Calculated Poisson's ratio, shear modulus and volume per atom for 8 crystals of space group C2/m that contain chlorine follow. Method: PET-MAD-S 1.6, program: UPET.

| crystal | Poisson's ratio | shear modulus (GPa) | volume per atom (Å³) |
|---|---|---|---|
| Ta2Cl | 0.323 | 51.2 | 17.21 |
| NaLi5Br2Cl4 | 0.255 | 17.9 | 19.00 |
| Na3ClF2 | 0.305 | 16.8 | 15.43 |
| Na3Li3Br2Cl4 | 0.259 | 15.9 | 20.83 |
| Ba4P2ClF | 0.273 | 15.2 | 32.85 |
| Zn3Sb2S2Cl8 | 0.266 | 13.8 | 24.24 |
| Rb12IBr10Cl | 0.215 | 11.4 | 35.73 |
| K5Br2Cl3 | 0.243 | 10.5 | 33.02 |

Crystals with a larger volume per atom mostly have a lower Poisson's ratio. Ba4P2ClF and NaLi5Br2Cl4 break the pattern. Volume per atom: 32.85 Å³ for Ba4P2ClF, 19.00 Å³ for NaLi5Br2Cl4. Poisson's ratio: 0.273 for Ba4P2ClF, 0.255 for NaLi5Br2Cl4, so the Poisson's ratio of Ba4P2ClF is higher. For the 4 crystals that contain bromine, the mean Poisson's ratio comes to 0.243. The other crystals give 0.292.

Whether all of these crystals can be made is not settled by calculations of this kind. Some are known only on paper.